Below are 10 crystals of space group C2/m that contain silicon. Their volume per atom and density were computed at the MACE-MPA-0 level with MACE. The mean atomic masses require no calculation. They are taken from the formulas.

```
crystal,mean atomic mass (u),volume per atom (Å³),density (g/cm³)
Y2AlSi2Sn,63.28,21.13,4.973
Si2Sn,58.29,24.87,3.892
TiWSi4,57.34,13.57,7.019
Co2SiGe,54.65,12.64,7.182
Ga2In2SiO8,40.40,12.46,5.384
CoNi3Si8,38.31,13.28,4.792
Si7Ge,33.65,20.76,2.692
Si,28.09,21.20,2.200
SiGeO4,27.45,8.88,5.133
Si7C,26.08,17.62,2.457
```

The density and the volume per atom are roughly opposed here. A higher density generally comes with a smaller volume per atom. An example against the trend is Y2AlSi2Sn compared with Si7C. With 4.973 g/cm³ against 2.457 g/cm³, Y2AlSi2Sn has the higher density. Its volume per atom, however, is larger: 21.13 Å³ against 17.62 Å³. Y2AlSi2Sn has the larger volume per atom. Even so, Y2AlSi2Sn is denser than Si7C. The reason is that its atoms are heavier on average, 63.28 u against 26.08 u. Density is mean atomic mass divided by volume per atom, and here the mass wins.